## Table of effective hole mass, lattice parameter a and band gap: crystals of space group I2_12_12_1

Using VASP 6.6.1, the effective hole mass, lattice parameter a and band gap of 10 crystals of space group I2_12_12_1 were calculated with HSE06. The results are set out in the table below. The mean atomic mass is not a result of the calculations. It follows directly from the chemical formula.

| crystal | mean atomic mass (u) | hole mass (mₑ) | a (Å) | band gap (eV) |
|---|---|---|---|---|
| ZnSiBiSb | 106.1 | 0.1 | 6.11 | 0.41 |
| ZnSiAsP | 49.8 | 0.3 | 5.49 | 1.87 |
| MgSnBiP | 95.7 | 0.1 | 6.07 | 0.47 |
| ZnSiSbAs | 72.5 | 0.2 | 5.82 | 1.07 |
| MgSnAsP | 62.2 | 0.3 | 5.95 | 1.71 |
| SnSeS | 76.6 | 0.7 | 6.04 | 2.71 |
| ZnSiSbP | 61.5 | 0.2 | 5.67 | 1.11 |
| ZnSnAsP | 72.5 | 0.2 | 5.75 | 1.18 |
| MgSnSbP | 73.9 | 0.2 | 6.11 | 1.08 |
| ZnGeSbP | 72.7 | 0.1 | 5.74 | 0.76 |

The series MgSnAsP 5.95 Å, MgSnSbP 6.11 Å, MgSnBiP 6.07 Å differs in a single element, taken from further down the same group each time, yet the lattice parameter a does not follow a steady trend along it. By and large, lattice parameter a and mean atomic mass rise together in this table, with a larger lattice parameter a usually meaning a higher mean atomic mass. An exception is MgSnAsP: its lattice parameter a is larger than that of ZnGeSbP (5.95 Å against 5.74 Å), yet its mean atomic mass is lower (62.2 u against 72.7 u). Dividing the table into the 6 crystals that contain zinc and those that do not gives mean lattice parameter a values of 5.76 Å and 6.04 Å respectively.